**Maximum zone-centre phonon frequency without LO shift, minimum optical phonon frequency and lattice parameter a in crystals of space group P-4m2 that contain antimony**

For 7 crystals of space group P-4m2 that contain antimony, the maximum zone-centre phonon frequency without LO shift, minimum optical phonon frequency and lattice parameter a given below were calculated with PBE+D3(BJ), using CP2K.

```
crystal     max. phonon at Γ, no LO shift (cm⁻¹)  min. optical phonon at Γ (cm⁻¹)  a (Å)
B2SbAs                                    674.61                           155.86   3.53
In4SbAsP2                                 304.90                            50.16   4.34
In2SbN                                    390.29                            49.50   3.92
In2SbAs                                   197.63                            37.65   4.49
In4Sb3As                                  196.19                            36.37   4.59
GaAlSb2                                   325.13                           -49.25   4.36
AlGaIn2Sb4                                312.50                          -112.08   4.50
```

The lattice parameter a is largest for In4Sb3As, at 4.59 Å, and smallest for B2SbAs, at 3.53 Å. In general, the lattice parameter a is smaller where the maximum zone-centre phonon frequency without LO shift is higher. GaAlSb2 departs from this tendency: its maximum zone-centre phonon frequency without LO shift is higher than that of In4SbAsP2 (325.13 cm⁻¹ against 304.90 cm⁻¹), yet its lattice parameter a is larger (4.36 Å against 4.34 Å). By convention, the table reports imaginary phonon frequencies with a negative sign. Any such frequency means that the structure is unstable in the form considered.